For 7 crystals of space group P6_3mc that contain germanium I calculated the Poisson's ratio and lattice parameter a with PBEsol, running the calculations in VASP 6.6.1. The results are in the table that follows.

| crystal | Poisson's ratio | a (Å) |
|---|---|---|
| Si2GeC3 | 0.175 | 3.137 |
| SiGe | 0.215 | 3.912 |
| CaGe2 | 0.239 | 3.987 |
| ZrNiGe | 0.258 | 4.073 |
| HfNiGe | 0.258 | 4.053 |
| TaNiGe | 0.288 | 4.078 |
| NbNiGe | 0.289 | 4.073 |

Of all the crystals here, NbNiGe has the highest Poisson's ratio (0.289), while Si2GeC3 has the lowest (0.175). As a tendency, the Poisson's ratio and the lattice parameter a rise together in this table. Compare NbNiGe with TaNiGe. Although NbNiGe has the higher Poisson's ratio, 0.289 against 0.288, its lattice parameter a of 4.073 Å is smaller than that of TaNiGe, 4.078 Å. The mean Poisson's ratio is 0.273 for the 4 crystals that contain nickel and 0.210 for all other crystals here.